Calculations with r2SCAN+rVV10 in the unnamed code were carried out for 6 single layers, and the resulting maximum atomic spin moment and density of states near the Fermi level are tabulated below.

```
crystal,max. spin moment of an atom (μB),DOS within 0.2 eV of the Fermi level (states/eV per atom)
MnGeTe3,4.2,0.50
FeCl2,3.6,0.71
CrGa2S4,3.5,0.53
CrCuBr4,3.0,0.63
CrTe2,2.9,0.40
CrSe2,2.6,0.59
```

The maximum atomic spin moment and the density of states near the Fermi level do not appear to be related in any clear way here.